**Volume per atom and density of crystals of four elements**

This table lists the volume per atom and density of 11 crystals of four elements, calculated with PET-OMAD-S in UPET 0.3.1. The mean atomic mass is not a calculated result. It follows directly from the chemical formula.

```
crystal,volume per atom (Å³),mean atomic mass (u),density (g/cm³)
TaVWC2 (R3m),11.268,88.0,12.96
Ta2NbCo12W (I4/mmm),11.447,84.1,12.20
YSc2InN4 (R3m),12.258,43.7,5.92
TaMoSi2Ge2 (Amm2),14.607,79.7,9.06
InBAsN (R3m),14.778,53.6,6.03
LiLaBi2O7 (I-4m2),15.230,61.4,6.70
CsRbW4S12 (F-43m),26.677,74.4,4.63
Cd2Sn2As3P (C2),27.201,89.7,5.48
In4SbAs2P (P-42m),29.008,95.2,5.45
BeCd2HgTe4 (Pm),30.806,118.1,6.37
SrCaSbI (Pmmm),34.523,94.1,4.53
```

In general, a larger volume per atom is accompanied by a lower density, with some exceptions. LiLaBi2O7 and YSc2InN4 run against the tendency: with a volume per atom of 15.230 Å³ against 12.258 Å³, LiLaBi2O7 has the larger volume per atom, whereas its density, 6.70 g/cm³ against 5.92 g/cm³, is higher. The atoms of LiLaBi2O7 are heavier on average than those of YSc2InN4 (61.4 u against 43.7 u). This is the reason LiLaBi2O7 is the denser of the two, even though its volume per atom is larger. BeCd2HgTe4 and CsRbW4S12 also do not follow the tendency. The volume per atom of BeCd2HgTe4 is 30.806 Å³ and that of CsRbW4S12 is 26.677 Å³, so BeCd2HgTe4 has the larger volume per atom. Its density, however, is 6.37 g/cm³, which is higher than the 4.63 g/cm³ of CsRbW4S12. That BeCd2HgTe4 is denser than CsRbW4S12 while having more volume per atom is explained by the mass of its atoms. On average they weigh 118.1 u, against 74.4 u in CsRbW4S12.